Calculated band gap and effective electron mass for crystals that contain fluorine

We calculated band gap and effective electron mass for 6 crystals that contain fluorine. The method was LDA and the program was Quantum ESPRESSO. The results are collected in the table below. The atomic positions and cell shapes had already been relaxed with r2SCAN. The present calculations start from those structures. The mean atomic mass is not a calculated result. It follows directly from the formula of each crystal.

```
crystal,structure,band gap (eV),electron mass (mₑ),mean atomic mass (u)
Ba4ClF7,Pm,5.63,0.5,59.81
Ca2OF2,Cmmm,2.76,0.6,26.83
Ti4Pb2O9F2,C2/m,2.29,1.6,46.34
CsTlF3,Fm-3m,2.01,0.6,78.86
La2HSeSF,P3m1,1.73,0.4,68.14
La2HSe2F,P-6m2,1.66,0.4,75.96
```

The largest band gap in this set belongs to Ba4ClF7, and the smallest band gap belongs to La2HSe2F. Their values are 5.63 eV and 1.66 eV. The mean atomic mass and the band gap tend to move in opposite directions. A crystal with a higher mean atomic mass usually has a smaller band gap. The tendency does not hold everywhere. Take Ba4ClF7 and Ca2OF2. The mean atomic mass of Ba4ClF7 is 59.81 u and that of Ca2OF2 is 26.83 u, so Ba4ClF7 has the higher mean atomic mass. Even so, the band gap of Ba4ClF7 is larger than that of Ca2OF2, 5.63 eV compared with 2.76 eV.